This page collects calculated shortest interatomic distance and bulk modulus for 10 crystals of two elements. The calculations used PBEsol as implemented in the unnamed plane-wave code.

```json
[
  {"crystal": "VIr3", "structure": "P6_3/mmc", "shortest distance (Å)": 2.66, "bulk modulus (GPa)": 355},
  {"crystal": "AlRh", "structure": "CsCl type", "shortest distance (Å)": 2.57, "bulk modulus (GPa)": 212},
  {"crystal": "Ta2N", "structure": "P-3m1", "shortest distance (Å)": 2.15, "bulk modulus (GPa)": 288},
  {"crystal": "Nb4N3", "structure": "I4/mmm", "shortest distance (Å)": 2.15, "bulk modulus (GPa)": 304},
  {"crystal": "LaN", "structure": "rock salt", "shortest distance (Å)": 2.62, "bulk modulus (GPa)": 131},
  {"crystal": "TeO2", "structure": "P4_12_12", "shortest distance (Å)": 1.91, "bulk modulus (GPa)": 43},
  {"crystal": "BC5", "structure": "I-4m2", "shortest distance (Å)": 1.52, "bulk modulus (GPa)": 392},
  {"crystal": "InN", "structure": "zinc blende", "shortest distance (Å)": 2.16, "bulk modulus (GPa)": 135},
  {"crystal": "K2S", "structure": "antifluorite", "shortest distance (Å)": 3.18, "bulk modulus (GPa)": 20},
  {"crystal": "NbIr3", "structure": "P6_3/mmc", "shortest distance (Å)": 2.72, "bulk modulus (GPa)": 345}
]
```

At the two ends of the bulk modulus range are BC5, with 392 GPa, and K2S, with 20 GPa. The bulk modulus and the shortest interatomic distance show no clear relation in this table.